Memo on mean nearest-neighbour distance and maximum zone-centre phonon frequency without LO shift of crystals that contain lanthanum

Below are the mean nearest-neighbour distance and maximum zone-centre phonon frequency without LO shift for 15 crystals that contain lanthanum. All values come from CHGNet 0.3.0 calculations that I ran in the chgnet package.

```
crystal,structure,mean nearest-neighbour distance (Å),"max. phonon at Γ, no LO shift (cm⁻¹)"
LaScCuO4,I4mm,1.994,751.52
La3Al2FeO9,P-3m1,2.065,736.29
LaScCdO4,I4mm,2.045,725.18
LaSc2SbO6,R32,2.139,652.78
LaRu2SbO6,R32,2.104,530.18
LaPtBi,half-Heusler,3.017,90.21
La2TiMnO6,P4/mmm,2.122,700.24
LaScAl2O6,I-42m,1.990,736.71
La2AlNiO6,P4/mmm,2.059,607.98
LaCuMo2O6,P4/mmm,2.160,467.23
La2NiHgO6,R-3,2.050,491.19
LaAl2FeO6,I-42m,1.984,728.30
LaNi2,P6/mmm,2.607,193.72
La2FeBiO6,R-3,2.157,485.27
LaHf2CuO6,P4/mmm,2.201,733.30
```

The maximum zone-centre phonon frequency without LO shift ranges from 90.21 cm⁻¹ for LaPtBi to 751.52 cm⁻¹ for LaScCuO4. The data show an inverse link between mean nearest-neighbour distance and maximum zone-centre phonon frequency without LO shift, although some crystals may not follow it.

An example against the trend: LaHf2CuO6 has a larger mean nearest-neighbour distance than La2NiHgO6, 2.201 Å compared with 2.050 Å, and still a higher maximum zone-centre phonon frequency without LO shift, 733.30 cm⁻¹ compared with 491.19 cm⁻¹. The 4 crystals that contain scandium have a mean maximum zone-centre phonon frequency without LO shift of 716.55 cm⁻¹. For the others the mean is 523.99 cm⁻¹. LaCuMo2O6 and LaHf2CuO6 differ little in mean nearest-neighbour distance (2.160 Å versus 2.201 Å) and clearly in maximum zone-centre phonon frequency without LO shift (467.23 cm⁻¹ versus 733.30 cm⁻¹).

I cannot judge from these calculations whether each of these crystals can be made. Some exist only as calculated structures on paper.